# Table of band gaps for crystals that contain indium

For 14 crystals that contain indium, I computed the band gaps with VASP 6.6.1 at the HSE06 level, and the results are collected in the following table. The structures used here had previously been relaxed with PBEsol. The mean atomic mass follows directly from the formula and does not depend on the calculations.

<table>
<tr><th>crystal</th><th>structure</th><th>mean atomic mass (u)</th><th>band gap (eV)</th></tr>
<tr><td>In3Sb</td><td>Fm-3m</td><td>116.55</td><td>0.0</td></tr>
<tr><td>K4TaInCl12</td><td>R-3m</td><td>48.75</td><td>2.8</td></tr>
<tr><td>ScInCu2O4</td><td>C2/m</td><td>43.86</td><td>2.5</td></tr>
<tr><td>In2Si2O7</td><td>C2/m</td><td>36.16</td><td>4.8</td></tr>
<tr><td>AlIn3Cu4O8</td><td>C2/m</td><td>47.10</td><td>1.9</td></tr>
<tr><td>InBr</td><td>Cmcm</td><td>97.36</td><td>1.1</td></tr>
<tr><td>AlGa2InO6</td><td>P-3m1</td><td>37.72</td><td>3.9</td></tr>
<tr><td>Al2InSbAs2</td><td>I-4m2</td><td>73.40</td><td>1.5</td></tr>
<tr><td>InMo3Se3</td><td>P6_3/m</td><td>91.37</td><td>0.0</td></tr>
<tr><td>Al3InSb4</td><td>Amm2</td><td>85.35</td><td>1.5</td></tr>
<tr><td>Al3In2P5</td><td>R3m</td><td>46.55</td><td>1.8</td></tr>
<tr><td>Cs2AlInH6</td><td>Fm-3m</td><td>41.37</td><td>0.9</td></tr>
<tr><td>Y4ScInN6</td><td>P-6m2</td><td>49.95</td><td>1.8</td></tr>
<tr><td>LaInO3</td><td>Pnma</td><td>60.35</td><td>4.4</td></tr>
</table>

The 5 crystals that contain oxygen have a mean band gap of 3.5 eV, and the others one of 1.3 eV. As a tendency, the band gap and the mean atomic mass run in opposite directions: the crystals whose band gap is larger mostly have a mean atomic mass that is lower. Compared with Cs2AlInH6, LaInO3 has a larger band gap, 4.4 eV against 0.9 eV. Its mean atomic mass, however, is higher: 60.35 u for LaInO3 and 41.37 u for Cs2AlInH6.